Here we have 9 films with (11-20) faces, and the table gives their minimum direct gap and ionisation energy as we calculate them with PBE in VASP.

| crystal | crystal structure | film | minimum direct gap (eV) | ionisation energy (eV) |
|---|---|---|---|---|
| InCuO2(11-20) | P6_3/mmc | 8.4 Å | 0.21 | 4.615 |
| CaCuP(11-20) | P6_3/mmc | 6.1 Å | 0.50 | 4.135 |
| Si4Ge2SnC3(11-20) | R3m | 3.5 Å | 0.67 | 4.631 |
| Sn2Pb3Se3S2(11-20) | R-3m | 8.6 Å | 1.10 | 4.568 |
| CdHgSeS(11-20) | P3m1 | 8.6 Å | 1.18 | 5.809 |
| Y2SO2(11-20) | P-3m1 | 3.8 Å | 2.72 | 4.995 |
| Mg2SeS(11-20) | P3m1 | 12.5 Å | 2.99 | 6.322 |
| NaInF4(11-20) | R-3m | 3.9 Å | 4.91 | 8.479 |
| NaYF4(11-20) | R-3m | 5.9 Å | 5.94 | 8.056 |

When the ionisation energy goes up, the minimum direct gap mostly goes up with it. Compare InCuO2(11-20) with CaCuP(11-20). With 4.615 eV against 4.135 eV, InCuO2(11-20) has the higher ionisation energy, yet its minimum direct gap of 0.21 eV comes out smaller than the 0.50 eV we find for CaCuP(11-20). NaYF4(11-20) has the largest minimum direct gap in the table, 5.94 eV, and InCuO2(11-20) has the smallest, 0.21 eV.